For 10 films that contain titanium, the work function and surface energy were calculated with PBEsol using Quantum ESPRESSO, and the results are collected in the following table.

```
crystal         crystal structure    film  work function (eV)  surface energy (J/m²)
TiIrO4(010)                P2_1/c   4.6 Å                 6.3                    1.5
TiAlNiRu(110)                P4mm   8.6 Å                 4.6                    2.1
ZrTiSi4(010)                  P-1   5.0 Å                 4.2                    1.8
Zr2HfTiN2(010)               Amm2  11.4 Å                 3.4                    2.4
TiCu(100)                  P4/nmm   9.2 Å                 3.7                    2.3
HfTi(100)                      C2  10.5 Å                 3.8                    2.2
ZrTiSi2(010)               Pmc2_1  15.4 Å                 3.8                    2.5
Ti2NbCN2(001)                Immm   9.1 Å                 3.2                    2.7
Ti3Sn2Sb2(001)               C2/m   5.4 Å                 4.4                    0.7
TiNbO4(010)                  Pnc2   7.0 Å                 4.6                    1.3
```

The work function ranges from 3.2 eV for Ti2NbCN2(001) to 6.3 eV for TiIrO4(010). Sorting the crystals by surface energy reveals a general tendency for the work function to be smaller where the surface energy is higher. A counterexample is provided by TiIrO4(010), whose surface energy of 1.5 J/m² is higher than the 0.7 J/m² of Ti3Sn2Sb2(001), while its work function of 6.3 eV is larger than that of Ti3Sn2Sb2(001), which is 4.4 eV.